**Crystals that contain caesium and their density and band gap**

We ran LDA calculations in the unnamed plane-wave code for 11 crystals that contain caesium. The table shows the resulting density and band gap.

| crystal | density (g/cm³) | band gap (eV) |
|---|---|---|
| Cs2AgBiBr6 (Fm-3m) | 5.3 | 0.9 |
| CsBr (CsCl type) | 5.0 | 4.5 |
| CsSnI3 (cubic perovskite) | 4.8 | 0.0 |
| CsGeBr3 (cubic perovskite) | 4.7 | 1.0 |
| Cs2NaAlF6 (R-3m) | 4.7 | 7.3 |
| CsSnBr3 (cubic perovskite) | 4.5 | 0.0 |
| CsCl (CsCl type) | 4.5 | 5.0 |
| Cs2InAgCl6 (Fm-3m) | 4.4 | 0.6 |
| CsI (rock salt) | 4.2 | 3.8 |
| CsH (R-3m) | 4.0 | 1.7 |
| CsH (zinc blende) | 3.0 | 2.4 |

The density does not tell you much about the band gap here. We see no clear trend. Whether all of these crystals can be made is not clear from these calculations. Some of them exist only on paper.